# Project table of point defects in crystals that contain strontium with outward shift of the neighbours, defect formation energy and density of states near the Fermi level

For this entry we calculated the outward shift of the neighbours, defect formation energy and density of states near the Fermi level of 8 point defects in crystals that contain strontium, using r2SCAN as implemented in the unnamed code.

| crystal | crystal structure | defect | mean outward shift of neighbours (Å) | defect formation energy (eV) | DOS within 0.4 eV of the Fermi level (states/eV per atom) |
|---|---|---|---|---|---|
| BaSrTa2O6 | P4/mmm | Ta vacancy, cell of 29 atoms | 0.158 | 0.3 | 0.105 |
| CsSrGa4H4 | P2/m | H vacancy (site 2 of 2), cell of 39 atoms | 0.115 | 0.8 | 0.161 |
| SrCu2O3 | Cmmm | Sr vacancy, cell of 35 atoms | 0.138 | 6.3 | 0.279 |
| Sr2AlMoO6 | Fm-3m | Al-on-Mo antisite, cell of 40 atoms | 0.008 | −3.0 | 0.176 |
| SrAu5 | P6/mmm | Sr vacancy, cell of 53 atoms | −0.029 | 0.3 | 0.311 |
| SrNi2Ge | P6_3/mmc | Ge-on-Ni antisite, cell of 32 atoms | 0.006 | 0.2 | 0.557 |
| Sr3NbAl2O9 | P-3m1 | Nb-on-Al antisite, cell of 45 atoms | 0.045 | −3.8 | 0.241 |
| SrAlGe | P-6m2 | Sr vacancy, cell of 23 atoms | −0.155 | 2.6 | 0.276 |

Knowing the defect formation energy of a crystal here does not tell you much about its outward shift of the neighbours. If we take only the 3 crystals that contain aluminium, the defect formation energy averages −1.4 eV. Over the remaining crystals it averages 1.6 eV. The defects are neutral, and their energies are for atoms exchanged with the pure elements.